## Table of lattice parameter a and density for crystals with the rock-salt structure that contain selenium

For 8 crystals with the rock-salt structure that contain selenium, the lattice parameter a and density below were calculated with PET-MAD-S 1.6 in UPET. The mean atomic mass is not a calculated result but follows from the formula.

```
crystal  mean atomic mass (u)   a (Å)  density (g/cm³)
GeSe                     75.8  5.6383             5.62
CdSe                     95.7  5.6815             6.93
HgSe                    139.8  5.7628             9.70
SnSe                     98.8  6.0295             5.99
LaSe                    108.9  6.1013             6.37
BiSe                    144.0  6.1337             8.29
PbSe                    143.1  6.1858             8.03
BaSe                    108.2  6.6363             4.92
```

The highest density belongs to HgSe, the lowest to BaSe. Crystals with a higher mean atomic mass mostly have a higher density.

BaSe runs against this: its mean atomic mass is higher than that of CdSe (108.2 u against 95.7 u), but its density is lower (4.92 g/cm³ against 6.93 g/cm³). BaSe is less dense than CdSe although its atoms are heavier, because they take up more room: 36.53 Å³ per atom against 22.92 Å³. Density is mean atomic mass divided by volume per atom, so this accounts for the difference. Series with one element replaced down its group: GeSe 5.62 g/cm³, SnSe 5.99 g/cm³, PbSe 8.03 g/cm³. Each step raises the density.